Listed below are the formation energy, volume per atom and density of 10 crystals of space group Amm2, as calculated with LDA using GPAW. The mean atomic mass depends only on the chemical formula and is therefore not a result of the calculations.

| crystal | formation energy (eV/atom) | volume per atom (Å³) | density (g/cm³) | mean atomic mass (u) |
|---|---|---|---|---|
| Cs4Ba5Na3 | 0.1331 | 60.2 | 2.96 | 107.3 |
| Al2In4B2Sb3As5 | 0.0118 | 23.9 | 5.53 | 79.7 |
| Ga2In2SbAs3 | -0.1901 | 26.1 | 5.70 | 89.5 |
| TiTaAl4 | -0.3532 | 15.3 | 6.10 | 56.1 |
| Pd2Pt4Ge3 | -0.4418 | 14.6 | 15.27 | 134.6 |
| Al4AsP3 | -0.5701 | 20.6 | 2.77 | 34.5 |
| ZrTiSi4 | -0.7047 | 14.9 | 4.69 | 41.9 |
| Sr3CaZn2N4 | -0.8348 | 17.3 | 4.71 | 49.0 |
| Ba2ZrTiO6 | -3.5757 | 13.4 | 6.31 | 51.0 |
| Sr2HfTiO6 | -3.5907 | 12.6 | 6.54 | 49.8 |

The density ranges from 2.77 g/cm³ for Al4AsP3 to 15.27 g/cm³ for Pd2Pt4Ge3. In general, a higher density is accompanied by a smaller volume per atom. An exception to this trend is Ga2In2SbAs3: its density is higher than that of ZrTiSi4 (5.70 g/cm³ vs 4.69 g/cm³), yet its volume per atom is larger (26.1 Å³ vs 14.9 Å³). Ga2In2SbAs3 is denser than ZrTiSi4 even though more volume is occupied per atom in Ga2In2SbAs3. This follows from the mean atomic mass, which is 89.5 u for Ga2In2SbAs3 and 41.9 u for ZrTiSi4.